Crystals that contain selenium: effective electron mass and band gap

Calculations with HSE06+D3(BJ) in VASP 6.6.1 supplied the effective electron mass and band gap for the 6 crystals that contain selenium listed here. All structures entered the calculations already relaxed, the relaxation having been done with r2SCAN+D3(BJ). The mean atomic mass is included for reference. It depends only on the formula and not on any calculation.

| crystal | structure | electron mass (mₑ) | mean atomic mass (u) | band gap (eV) |
|---|---|---|---|---|
| HgSe | Pnma | 0.271 | 139.8 | 1.79 |
| Cu2Bi2SeSO2 | P4mm | 0.318 | 86.0 | 1.33 |
| PtSn2Se2S4 | C2/m | 0.347 | 79.9 | 1.15 |
| Hg2SeS | P2_1/m | 0.403 | 128.1 | 2.06 |
| HfSn2Se2S4 | C2/m | 0.829 | 78.0 | 1.11 |
| H16Se2C11 | P-1 | 4.957 | 10.6 | 2.28 |

Of all the entries, H16Se2C11 shows the largest band gap and HfSn2Se2S4 the smallest: 2.28 eV against 1.11 eV. In this table, the band gap and the effective electron mass show no clear relation to each other.